ABINIT calculations with AM05 supplied the band gaps of the 9 crystals that contain aluminium tabulated below. The geometries used here come from an earlier relaxation with PBE. Being fixed by the formula, the mean atomic mass is listed for reference and was not calculated.

| crystal | band gap (eV) | mean atomic mass (u) |
|---|---|---|
| HfNbAlC (P-3m1) | 0.000 | 78 |
| Al2CoRu (P4/mmm) | 0.000 | 53 |
| TiAl2Ag (Heusler) | 0.000 | 52 |
| Al2CoMo (P4/mmm) | 0.000 | 52 |
| Ga3AlN4 (Cm) | 2.245 | 37 |
| YAlO3 (R-3c) | 5.055 | 33 |
| YAlO3 (P6_3/mmc) | 3.535 | 33 |
| YAlO3 (I4/mcm) | 3.672 | 33 |
| AlHO2 (Pmn2_1) | 5.672 | 15 |

Crystals with a higher mean atomic mass tend to have a smaller band gap.